The table lists the volume per atom, density and formation energy of 7 crystals that contain palladium, calculated with PBEsol in VASP.

```
crystal	structure	volume per atom (Å³)	density (g/cm³)	formation energy (eV/atom)
SrZrPd2P2	R3m	20.37	6.163	-0.81
NiPd2PtGe4	Pm	15.28	10.284	-0.47
NiPdSn2	P2_1/m	17.72	9.432	-0.41
PdRuSi4	R-3m	15.26	5.799	-0.35
Ni3PdSn4	Pm	17.01	9.242	-0.33
Cu5Pd4Sn3	P3m1	14.78	10.294	-0.26
AuPd4	R-3m	15.02	13.766	-0.01
```

Crystals with a higher formation energy mostly have a smaller volume per atom, though not without exception. NiPdSn2 has a higher formation energy than NiPd2PtGe4 (-0.41 eV/atom against -0.47 eV/atom), yet its volume per atom is larger: 17.72 Å³ against 15.28 Å³. Of all entries, SrZrPd2P2 has the largest volume per atom, 20.37 Å³, and Cu5Pd4Sn3 the smallest, 14.78 Å³.